Calculations with PET-OMat-S in UPET provided the minimum optical phonon frequency and mean nearest-neighbour distance for the 11 crystals that contain aluminium in the following table.

```
crystal       structure  min. optical phonon at Γ (cm⁻¹)  mean nearest-neighbour distance (Å)
AlIn5Sb6           Immm                            -30.2                                3.079
Al3Pt            P4/mmm                             72.8                                2.734
TaAlRu2          P4/mmm                            126.7                                2.674
TaAlAs               C2                             65.7                                2.646
Al3Mo5           I4/mcm                             69.2                                2.581
Al5Co3Ir2         P-6m2                             29.4                                2.578
AlRh            WC type                            218.6                                2.570
MnCrAlSb           P2_1                             97.5                                2.560
Li2AlPTe         P4/mmm                            -58.4                                2.542
AlCoAgSb         Pmn2_1                             29.1                                2.525
AlGaCu     half-Heusler                            178.3                                2.504
```

No clear connection between minimum optical phonon frequency and mean nearest-neighbour distance appears in these data. The mean nearest-neighbour distance ranges from 2.504 Å for AlGaCu to 3.079 Å for AlIn5Sb6. A negative value in the frequency columns marks an imaginary frequency. Such a value shows that the structure, in this form, is not stable. Whether every crystal listed here can actually be made is not something these calculations reveal, and some are known only on paper.